### A table of crystals that contain hafnium with maximum zone-centre phonon frequency without LO shift, elastic constant C12, elastic constant C33 and Debye temperature

We ran PBEsol in GPAW on 13 crystals that contain hafnium. What came out is the maximum zone-centre phonon frequency without LO shift, elastic constant C12, elastic constant C33 and Debye temperature you see in the table.

```
crystal           max. phonon at Γ, no LO shift (cm⁻¹)  C12 (GPa)  C33 (GPa)  elastic Debye temperature (K)
LuZrHf2 (P-6m2)                                  150.3         54     170.97                         251.11
ZrHfZn (I4mm)                                    190.1         77     133.78                         276.05
HfSnS4 (I-4)                                     376.6          3      29.81                         138.71
HfTeF2 (P4/mmm)                                  454.9         10     262.74                         300.51
ZrHfSiC (P4/mmm)                                 475.9        145     361.05                         449.95
Zr2HfN3 (I4/mmm)                                 514.4        231     611.68                         608.28
Zr2HfN3 (P-3m1)                                  530.7        151     442.16                         608.79
ZrHfCN (P4/mmm)                                  546.2        171     594.79                         628.23
HfMoN2F2 (P-4m2)                                 650.1        240     451.14                         472.68
HfTiC2 (P4/mmm)                                  660.9        160     554.84                         658.02
HfSiC2 (P-4m2)                                   744.1         65     278.29                         322.94
HfSiC2 (P3m1)                                    782.6        103     238.85                         411.01
Hf2SiGeO8 (I-4)                                  849.3        199     358.88                         545.37
```

The elastic constant C33 runs from 29.81 GPa for HfSnS4 up to 611.68 GPa for Zr2HfN3 (I4/mmm). Put the elastic constant C33 next to the Debye temperature. Mostly, when one goes up, so does the other. But look at Zr2HfN3 (I4/mmm) and HfTiC2. Zr2HfN3 (I4/mmm) has the higher elastic constant C33, 611.68 GPa against 554.84 GPa. Yet its Debye temperature is lower: 608.28 K against 658.02 K. There are 4 crystals here that contain nitrogen. On average their elastic constant C33 is 524.94 GPa, against 265.47 GPa for the remaining ones.